Density and volume per atom for a set of crystals of space group Pnma

Below are calculated density and volume per atom for 8 crystals of space group Pnma. The calculations used vdW-DF-C09 and ran in SIESTA. No calculation went into the mean atomic mass. The formula determines it.

| crystal | density (g/cm³) | volume per atom (Å³) | mean atomic mass (u) |
|---|---|---|---|
| PbBr2 | 6.9 | 29.52 | 122 |
| MoO3 | 4.9 | 12.31 | 36 |
| SrZrO3 | 5.5 | 13.80 | 45 |
| CaH2 | 2.0 | 11.49 | 14 |
| PbF2 | 8.7 | 15.60 | 82 |
| BaH2 | 4.3 | 17.86 | 46 |
| BiSCl | 6.2 | 24.88 | 92 |
| GeS | 4.3 | 20.14 | 52 |

Sort the crystals by mean atomic mass, and the density mostly climbs along with it. GeS and SrZrO3 go against the trend. The mean atomic mass is 52 u for GeS and 45 u for SrZrO3. But the density is 4.3 g/cm³ for GeS and 5.5 g/cm³ for SrZrO3, so it is lower for GeS. More room per atom explains the result. At 20.14 Å³, the atoms of GeS have more space than those of SrZrO3, at 13.80 Å³. This outweighs their greater mass and makes GeS the less dense crystal. The density ranges from 2.0 g/cm³ for CaH2 up to 8.7 g/cm³ for PbF2.